**Elastic constant C13, elastic constant C33 and longitudinal speed of sound of crystals of space group P-4m2**

The elastic constant C13, elastic constant C33 and longitudinal speed of sound shown for the following 11 crystals of space group P-4m2 were obtained by calculation, with PBEsol as the method and VASP as the code.

\begin{tabular}{lrrr}
\hline
crystal & C13 (GPa) & C33 (GPa) & longitudinal speed of sound (km/s) \\
\hline
Mg2ZnCdTe4 & 34.63 & 54 & 3.5 \\
Hg2TeSe & 40.79 & 56 & 2.8 \\
Hg4Se3S & 48.21 & 63 & 3.0 \\
Al3GaSb4 & 39.80 & 80 & 4.5 \\
GaAlSb2 & 38.94 & 81 & 4.4 \\
Al2Ga2Sb3P & 43.03 & 91 & 4.7 \\
CdSnP2 & 52.26 & 94 & 4.6 \\
LiAgPbN2 & 54.21 & 109 & 4.1 \\
GeSn2C & 57.98 & 120 & 4.6 \\
Gd2O3 & 59.75 & 199 & 4.8 \\
GaAlN2 & 152.83 & 275 & 8.5 \\
\hline
\end{tabular}

At 8.5 km/s, the longitudinal speed of sound of GaAlN2 is the highest in the set. At the other end is Hg2TeSe, with 2.8 km/s. Crystals with a higher longitudinal speed of sound tend to have a higher elastic constant C33 as well. The trend does not hold for Al3GaSb4 and LiAgPbN2. Although Al3GaSb4 has a higher longitudinal speed of sound (4.5 km/s versus 4.1 km/s), its elastic constant C33 is lower, at 80 GPa compared with 109 GPa. The mean longitudinal speed of sound is 5.5 km/s among the 4 crystals that contain gallium and 3.9 km/s among those that do not.